Crystals of space group I4_1/a compared by mean nearest-neighbour distance, density and formation energy

This memo covers 12 crystals of space group I4_1/a. Their mean nearest-neighbour distance, density and formation energy come from PBE calculations run in the unnamed code and are given in the table that follows. Note for newcomers: the mean atomic mass column comes from the chemical formula, not from the calculations.

```
crystal  mean nearest-neighbour distance (Å)  density (g/cm³)  formation energy (eV/atom)  mean atomic mass (u)
HfNbO4                                2.0050             8.24                       -2.83                  55.9
TaO2                                  1.9817             9.92                       -2.59                  71.0
SrMoO4                                1.9233             4.52                       -2.58                  41.3
HfSnO4                                2.0254             8.56                       -2.46                  60.2
ZrSnO4                                2.0271             6.44                       -2.44                  45.7
SrMn2O4                               1.9832             4.88                       -2.08                  37.4
WPbO4                                 1.9425             8.03                       -1.94                  75.8
NaReO4                                1.8825             5.04                       -1.86                  45.5
MoPbO4                                1.9319             6.53                       -1.84                  61.2
AgReO4                                1.8794             6.58                       -1.29                  59.7
AgTcO4                                1.8661             5.11                       -1.12                  44.8
AuReO4                                1.8599             7.92                       -1.01                  74.5
```

Of the crystals listed, ZrSnO4 has the largest mean nearest-neighbour distance (2.0271 Å) and AuReO4 has the smallest mean nearest-neighbour distance (1.8599 Å). Sorting by formation energy and by mean nearest-neighbour distance gives broadly opposite orders, since crystals with a higher formation energy tend to have a smaller mean nearest-neighbour distance. When ZrSnO4 and TaO2 are compared, the tendency is reversed: ZrSnO4 has the higher formation energy, -2.44 eV/atom against -2.59 eV/atom, yet its mean nearest-neighbour distance is larger, 2.0271 Å against 1.9817 Å.